For 9 crystals that contain aluminium, the volume per atom and minimum direct gap were calculated with PBEsol, using VASP. The values are collected below.

| crystal | structure | volume per atom (Å³) | minimum direct gap (eV) |
|---|---|---|---|
| AlInCdTe4 | I-4 | 32.89 | 1.2 |
| Al2GaIn2Sb5 | Imm2 | 31.15 | 0.3 |
| AlCdAsSe | R3m | 25.18 | 1.0 |
| BeAl2SiAs4 | I-42m | 20.88 | 1.0 |
| Al3GaS6 | R-3 | 17.90 | 1.4 |
| Al2BP3 | Imm2 | 17.17 | 1.0 |
| YAl4InN6 | P3m1 | 12.39 | 1.5 |
| SrZrAl2O6 | R32 | 10.19 | 3.6 |
| Sc2Al3InN6 | P-3m1 | 9.98 | 1.9 |

The largest volume per atom in the set belongs to AlInCdTe4 at 32.89 Å³, the smallest to Sc2Al3InN6 at 9.98 Å³. The volume per atom and the minimum direct gap tend to run against each other. A larger volume per atom usually comes with a smaller minimum direct gap. One case against the tendency: AlInCdTe4 has a volume per atom of 32.89 Å³ and AlCdAsSe one of 25.18 Å³, but the minimum direct gap of AlInCdTe4 (1.2 eV) is larger than that of AlCdAsSe (1.0 eV).